# Results for crystals of space group Fm-3m that contain copper: elastic constant C11, density and Young's modulus

This page gives calculated elastic constant C11, density and Young's modulus for 6 crystals of space group Fm-3m that contain copper. The calculations were done in MACE 0.3.16 at the MACE-MPA-0 level.

| crystal | C11 (GPa) | density (g/cm³) | Young's modulus (GPa) |
|---|---|---|---|
| Ni7Cu | 268.1 | 8.932 | 232.75 |
| La2TiCuO6 | 221.2 | 6.569 | 138.82 |
| FeCu7 | 158.7 | 8.574 | 121.94 |
| CuAu7 | 151.3 | 17.144 | 63.15 |
| CuAg7 | 105.8 | 9.776 | 75.49 |
| Li6CuCl8 | 38.0 | 2.342 | 29.59 |

In terms of density, Li6CuCl8 sits at the low end with 2.342 g/cm³ and CuAu7 at the high end with 17.144 g/cm³. The density and the elastic constant C11 show no obvious trend against each other in this set.